## Calculated mean nearest-neighbour distance and elastic constant C44 of crystals with the bcc structure

Each row of the table below is one of 7 crystals with the bcc structure. The columns give the mean nearest-neighbour distance and elastic constant C44, which we calculated with PBE in Quantum ESPRESSO.

| crystal | mean nearest-neighbour distance (Å) | C44 (GPa) |
|---|---|---|
| Sc | 3.1846 | 31.3 |
| Mn | 2.4236 | 142.2 |
| K | 4.5751 | 2.9 |
| Cr | 2.4665 | 98.8 |
| W | 2.7574 | 143.6 |
| Tl | 3.4401 | 9.9 |
| Mg | 3.0960 | 30.3 |

Looking down the mean nearest-neighbour distance column, we found the largest value for K (4.5751 Å) and the smallest for Mn (2.4236 Å). When we sorted the crystals by mean nearest-neighbour distance, the elastic constant C44 mostly went the other way: where the mean nearest-neighbour distance was larger, the elastic constant C44 was usually lower. The trend did not hold for every pair. Sc had the larger mean nearest-neighbour distance (3.1846 Å against 3.0960 Å), yet its elastic constant C44 (31.3 GPa) was higher than that of Mg (30.3 GPa).